**The net spin moment per atom and volume per atom of crystals of three elements**

The following table gives the calculated net spin moment per atom and volume per atom of 9 crystals of three elements. The calculations were carried out with PBE+U in VASP. The column of mean atomic masses is derived from the formulae and does not depend on the calculations.

| crystal | net moment per atom (μB) | volume per atom (Å³) | mean atomic mass (u) |
|---|---|---|---|
| Ni2P3O10 (P2_1/m) | 0.000 | 11.7 | 24.7 |
| RbNiF3 (cubic perovskite) | 0.000 | 14.0 | 40.2 |
| Mn2Tl2O3 (P4_32_12) | 0.000 | 17.5 | 80.9 |
| Y3CrO6 (Cmc2_1) | 0.300 | 13.3 | 41.5 |
| Hf2CoO5 (Cmcm) | 0.375 | 13.5 | 62.0 |
| Mn2Al4O9 (Pbam) | 0.533 | 12.2 | 24.1 |
| Gd2B4O9 (P-1) | 0.933 | 9.7 | 33.4 |
| GdPt2Rh2 (Fddd) | 1.397 | 19.3 | 150.6 |
| Gd4Ti3O12 (R-3) | 1.474 | 11.8 | 50.8 |

Of the crystals listed, 3 contain gadolinium. Their mean net spin moment per atom is 1.268 μB, against 0.201 μB for the others. The values of the volume per atom are scattered without apparent order when they are set against the net spin moment per atom.